The ionisation energy, electron affinity and band gap listed here for 9 films with (11-20) faces that contain sulfur are calculated values. We obtained them with PW91 in GPAW. The structures used here are not relaxed with the same method. They were relaxed earlier with PBE.

```
crystal            crystal structure    film  ionisation energy (eV)  electron affinity (eV)  band gap (eV)
MgCdS2(11-20)                   P3m1   8.2 Å                   6.397                   3.964           2.43
MgHgS2(11-20)                    R3m   8.3 Å                   6.179                   4.458           1.72
Mg2SeS(11-20)                   P3m1  10.4 Å                   6.336                   3.318           3.02
CdS(11-20)                  wurtzite  10.5 Å                   6.115                   4.452           1.66
AgBiS2(11-20)                   R-3m   8.1 Å                   4.836                   3.846           0.99
Ga2S3(11-20)                    R-3c  12.4 Å                   6.547                   5.332           1.21
ZnCdSeS(11-20)                  P3m1   4.1 Å                   6.165                   3.513           2.65
GaInS3(11-20)                    R3c   9.7 Å                   6.325                   5.409           0.92
MgZn3Se2S2(11-20)               P3m1   4.0 Å                   6.215                   3.153           3.06
```

MgZn3Se2S2(11-20) has the largest band gap in the table, at 3.06 eV. The smallest band gap belongs to GaInS3(11-20), at 0.92 eV. The band gap and the electron affinity mostly move in opposite directions: a larger band gap usually comes with a smaller electron affinity. Compare MgHgS2(11-20) with AgBiS2(11-20). Although MgHgS2(11-20) has the larger band gap (1.72 eV, against 0.99 eV), its electron affinity of 4.458 eV is larger than the 3.846 eV of AgBiS2(11-20). On average, the band gap is 2.91 eV for the 3 crystals that contain selenium, and 1.49 eV for the rest.